Crystals that contain lanthanum: computed minimum direct gaps

Here are the calculated minimum direct gaps for 17 crystals that contain lanthanum, obtained with PBEsol in GPAW. Before these calculations, the structures were relaxed with PBE, a different method. For completeness: the mean atomic mass is derived from the formula alone.

```
crystal             mean atomic mass (u)  minimum direct gap (eV)
LaLuF6 (P2/m)                         53                    6.360
LaYAl2O6 (R32)                        38                    4.530
LaYTa2O8 (P2)                         60                    4.099
La2O3 (Ia-3)                          65                    3.570
Ca2LaTaO6 (I4/m)                      50                    3.523
KLaZr2O6 (Amm2)                       46                    3.521
CsLaHf2O6 (P4/mmm)                    72                    3.343
NaLaHf2O6 (Fm-3m)                     61                    2.745
NaLaZr2O6 (Fm-3m)                     44                    2.597
La2CrO6 (I-42m)                       47                    2.491
KLaTi2O6 (Amm2)                       37                    2.471
LaNbSi2O8 (I-4m2)                     35                    2.321
LaTi2AgO6 (P4/mmm)                    44                    2.077
KLaTi2O6 (P4/mmm)                     37                    2.010
KLaTi2O6 (I-42m)                      37                    1.901
LaBe2N2Cl (P-6m2)                     37                    1.399
Li6LaYP4 (P2/m)                       33                    0.784
```

LaLuF6 has the largest minimum direct gap in the table (6.360 eV). The smallest minimum direct gap belongs to Li6LaYP4 (0.784 eV). As a tendency, a larger minimum direct gap goes with a higher mean atomic mass. LaYAl2O6 and NaLaHf2O6 go against this. The minimum direct gap of LaYAl2O6 is larger (4.530 eV against 2.745 eV), but its mean atomic mass is lower (38 u against 61 u). Close in minimum direct gap (3.570 eV for La2O3, 3.521 eV for KLaZr2O6), the two differ clearly in mean atomic mass: 65 u and 46 u.